Table of elastic constant C11, shear modulus, band gap and elastic constant C12: crystals that contain selenium

For each of 6 crystals that contain selenium, the table lists the elastic constant C11, shear modulus, band gap and elastic constant C12. These are computed values, obtained with WC as implemented in SIESTA 5.4.2.

| crystal | structure | C11 (GPa) | shear modulus (GPa) | band gap (eV) | C12 (GPa) |
|---|---|---|---|---|---|
| HgSe2 | Pa-3 | 72 | 10.6 | 0.0 | 62.34 |
| CdHgSeS | P3m1 | 77 | 12.5 | 0.0 | 54.10 |
| BaCa2PbSe | P4/mmm | 81 | 18.4 | 0.0 | 13.91 |
| MgZn2Se3 | I-4m2 | 89 | 19.4 | 1.7 | 30.59 |
| CdSe2 | Pa-3 | 87 | 20.6 | 0.6 | 48.76 |
| SrSe2 | I4/mcm | 76 | 26.0 | 0.4 | 53.36 |

On the whole, a higher shear modulus goes together with a larger band gap in this table. The tendency does not hold for SrSe2 and MgZn2Se3. With 26.0 GPa against 19.4 GPa, SrSe2 has the higher shear modulus, but with 0.4 eV against 1.7 eV, its band gap is smaller.